Below are 10 crystals that contain ruthenium with their density and mean nearest-neighbour distance, as calculated using SIESTA 5.4.2 with LDA.

```
crystal                density (g/cm³)  mean nearest-neighbour distance (Å)
RhRu (P3m1)                      12.78                                 2.62
Nb2AgRu3 (R-3m)                  10.71                                 2.68
Ti2Al3PtRu4 (R3m)                 9.57                                 2.55
TiCu4Ru (F-43m)                   9.33                                 2.46
Cr3Ru3P2 (Pm)                     8.85                                 2.32
Nb2Al3CuRu4 (Amm2)                8.77                                 2.57
Al5Ru3Mo3 (Cm)                    7.70                                 2.58
AlCuRu (half-Heusler)             7.35                                 2.41
Sr2NbRuO6 (P4/mbm)                6.37                                 2.07
Sr2ZrRuO6 (P4/mbm)                6.24                                 2.10
```

At the top of the density range sits RhRu with 12.78 g/cm³. At the bottom is Sr2ZrRuO6 with 6.24 g/cm³. Density and mean nearest-neighbour distance tend to rise together here, with some exceptions. Compare TiCu4Ru with Al5Ru3Mo3. The density of TiCu4Ru is higher (9.33 g/cm³ against 7.70 g/cm³), yet its mean nearest-neighbour distance (2.46 Å) is smaller than that of Al5Ru3Mo3 (2.58 Å).